Crystals of space group P-6m2: calculated elastic constant C33 and lattice parameter a

The table below lists the elastic constant C33 and lattice parameter a of 19 crystals of space group P-6m2, calculated at the rVV10 level with the unnamed code.

| crystal | C33 (GPa) | a (Å) |
|---|---|---|
| WMoS4 | 57 | 3.21 |
| VSbS4 | 42 | 3.43 |
| WMoTe2S2 | 54 | 3.39 |
| TaWS4 | 60 | 3.29 |
| TaWTe4 | 49 | 3.67 |
| NbSbS4 | 45 | 3.50 |
| WMo3Te8 | 50 | 3.60 |
| TiMoTe4 | 46 | 3.69 |
| NbWS4 | 62 | 3.29 |
| W3MoO8 | 68 | 2.86 |
| Al2PN | 29 | 3.66 |
| WMo3Se8 | 55 | 3.35 |
| HfMoS4 | 52 | 3.39 |
| W3MoS8 | 57 | 3.21 |
| WMoTe2Se2 | 53 | 3.47 |
| TaMoS4 | 59 | 3.29 |
| TaNbS4 | 51 | 3.37 |
| NbRuS4 | 69 | 3.36 |
| WMoSe2S2 | 56 | 3.28 |

- The highest elastic constant C33 in the table is found for NbRuS4, at 69 GPa, and the lowest for Al2PN, at 29 GPa.
- Across the table, the elastic constant C33 generally runs opposite to the lattice parameter a: where the lattice parameter a is larger, the elastic constant C33 is usually lower.
- Not all pairs follow the trend. For NbRuS4, the lattice parameter a is larger than for WMoS4 (3.36 Å against 3.21 Å), while the elastic constant C33 of NbRuS4 (69 GPa) is higher than that of WMoS4 (57 GPa).
- With lattice parameters a of 3.67 Å and 3.66 Å, TaWTe4 and Al2PN are nearly alike in this respect, whereas their elastic constants C33, 49 GPa and 29 GPa, are clearly not.